Each of the 9 point defects in crystals that contain gold in the table has its change in volume per atom and density of states near the Fermi level listed, as calculated with PBE in Quantum ESPRESSO.

| crystal | crystal structure | defect | change in volume (%) | DOS within 0.4 eV of the Fermi level (states/eV per atom) |
|---|---|---|---|---|
| KAu5 | P6/mmm | Rb-doped, cell of 36 atoms | 0.48 | 0.23 |
| CuAu7 | Fm-3m | Pt-doped, cell of 32 atoms | 0.34 | 0.30 |
| NaAu2 | cubic Laves | Ag-doped, cell of 24 atoms | 0.10 | 0.26 |
| MgAu | CsCl type | Zn-doped, cell of 32 atoms | -0.03 | 0.30 |
| In3Au4Sn | Pmm2 | 6.25% Ag | -0.13 | 0.34 |
| LiCuAu | Imma | 8.33% Al | -0.28 | 0.31 |
| Au4PbBi | I-4m2 | Sb-doped, −0.8% biaxial strain in the (001) plane, cell of 24 atoms | -0.32 | 0.34 |
| Hf2Au | I4/mmm | 10% Nb | -0.96 | 0.59 |
| Au2PbP2 | Cmcm | 16.7% Al | -1.38 | 0.33 |

In most pairs, the crystal with the larger change in volume per atom has the lower density of states near the Fermi level. Compare In3Au4Sn with 6.25% Ag with Au2PbP2 with 16.7% Al. With -0.13 %, In3Au4Sn with 6.25% Ag has a larger change in volume per atom than Au2PbP2 with 16.7% Al (-1.38 %), and still its density of states near the Fermi level of 0.34 states/eV per atom is higher than that of Au2PbP2 with 16.7% Al, which is 0.33 states/eV per atom. The highest density of states near the Fermi level in the table belongs to Hf2Au with 10% Nb, at 0.59 states/eV per atom. At the other end is Rb-doped KAu5, with 0.23 states/eV per atom.